For 7 crystals that contain indium, the Fermi velocity, density of states near the Fermi level and maximum zone-centre phonon frequency without LO shift were calculated with PBE+D3(BJ) in VASP and are given in the table.

```
crystal	structure	mean Fermi velocity (×10⁵ m/s)	DOS within 0.2 eV of the Fermi level (states/eV per atom)	max. phonon at Γ, no LO shift (cm⁻¹)
InAs	rock salt	8.3	0.572	123
InSe	P6_3/mmc	6.0	0.503	223
InS	rock salt	7.7	0.492	132
InS	P6_3/mmc	5.7	0.486	290
InAs	NiAs type	7.9	0.403	139
In2Cu	I4/mmm	12.4	0.354	130
InAg	WC type	11.7	0.271	162
```

Most crystals with a higher Fermi velocity show a lower maximum zone-centre phonon frequency without LO shift. InAg and InS (rock salt) are one exception to this tendency: InAg has the higher Fermi velocity (11.7 ×10⁵ m/s against 7.7 ×10⁵ m/s), yet its maximum zone-centre phonon frequency without LO shift is higher (162 cm⁻¹ against 132 cm⁻¹). The values of maximum zone-centre phonon frequency without LO shift span from 290 cm⁻¹ for InS (P6_3/mmc) down to 123 cm⁻¹ for InAs (rock salt).